### Computed minimum direct gap, elastic constant C12 and Poisson's ratio for crystals that contain indium

We calculated the minimum direct gap, elastic constant C12 and Poisson's ratio of 7 crystals that contain indium using PBEsol as implemented in VASP 6.6.1. The table below collects the values.

```
crystal,structure,minimum direct gap (eV),C12 (GPa),Poisson's ratio
In3BiO6,R3,2.287,141.31,0.339
YInN2,P-4m2,1.444,69.81,0.376
In2O3,R-3,1.163,119.36,0.301
InAuS2,R-3m,0.994,36.22,0.395
ScAl2InN4,P4/mmm,0.923,61.44,0.218
Ga2InAsP2,I-4m2,0.701,27.77,0.260
Ga3In3AsP5,P3m1,0.578,44.41,0.271
```

The largest minimum direct gap belonged to In3BiO6 (2.287 eV), the smallest to Ga3In3AsP5 (0.578 eV). The minimum direct gap and the elastic constant C12 tended to go up together in this table. Not every pair followed this tendency. YInN2 had the larger minimum direct gap (1.444 eV against 1.163 eV for In2O3), yet its elastic constant C12 was lower: 69.81 GPa against 119.36 GPa.